For 6 crystals of space group P2_1/c, I calculated Young's modulus, maximum zone-centre phonon frequency without LO shift and longitudinal speed of sound with MACE-MPA-0 in MACE 0.3.16, and the table collects them.

| crystal | Young's modulus (GPa) | max. phonon at Γ, no LO shift (cm⁻¹) | longitudinal speed of sound (km/s) |
|---|---|---|---|
| TaRuSe4 | 134 | 212.54 | 4.9 |
| YScGa2O6 | 157 | 666.31 | 6.6 |
| TaRuS4 | 160 | 347.68 | 5.8 |
| HfO2 | 241 | 720.60 | 5.8 |
| TaRuO4 | 243 | 693.21 | 6.4 |
| NbAlO4 | 260 | 758.51 | 8.5 |

The highest maximum zone-centre phonon frequency without LO shift in the table belongs to NbAlO4 at 758.51 cm⁻¹, and the lowest to TaRuSe4 at 212.54 cm⁻¹. By and large, the maximum zone-centre phonon frequency without LO shift is higher for crystals whose Young's modulus is higher. Compare TaRuS4 with YScGa2O6: TaRuS4 has the higher Young's modulus, 160 GPa against 157 GPa, while its maximum zone-centre phonon frequency without LO shift of 347.68 cm⁻¹ is lower than the 666.31 cm⁻¹ of YScGa2O6. If you take the 3 crystals that contain tantalum, their maximum zone-centre phonon frequency without LO shift averages 417.81 cm⁻¹, while the rest come to 715.14 cm⁻¹.